We calculated the band gap, minimum optical phonon frequency and density of 8 crystals of space group P6_3/mmc with optB86b-vdW in VASP. The results are collected in the table below.

| crystal | band gap (eV) | min. optical phonon at Γ (cm⁻¹) | density (g/cm³) |
|---|---|---|---|
| LaZnSi | 0.00 | 92.6 | 5.797 |
| InC | 0.00 | 63.3 | 6.433 |
| Na3As | 0.16 | 57.8 | 2.408 |
| MoS2 | 0.87 | 33.3 | 4.964 |
| MoSe2 | 0.84 | 26.4 | 6.853 |
| WS2 | 1.00 | 26.2 | 7.631 |
| MoTe2 | 0.71 | 25.3 | 7.675 |
| WSe2 | 0.96 | 22.0 | 9.168 |

Crystals with a higher minimum optical phonon frequency mostly have a lower density. This is a tendency, not a strict rule. Compare LaZnSi and Na3As. LaZnSi has the higher minimum optical phonon frequency, 92.6 cm⁻¹ against 57.8 cm⁻¹. Its density, however, is higher: 5.797 g/cm³ against 2.408 g/cm³. The tendency also fails for InC and MoS2. InC has the higher minimum optical phonon frequency of the two (63.3 cm⁻¹ and 33.3 cm⁻¹), yet the density of InC, 6.433 g/cm³, is higher than the 4.964 g/cm³ of MoS2. The series MoS2 33.3 cm⁻¹, MoSe2 26.4 cm⁻¹, MoTe2 25.3 cm⁻¹ differs in one element only, which moves down a group of the periodic table. Along the series the minimum optical phonon frequency decreases at every step. Of all crystals in the table, LaZnSi has the highest minimum optical phonon frequency and WSe2 the lowest.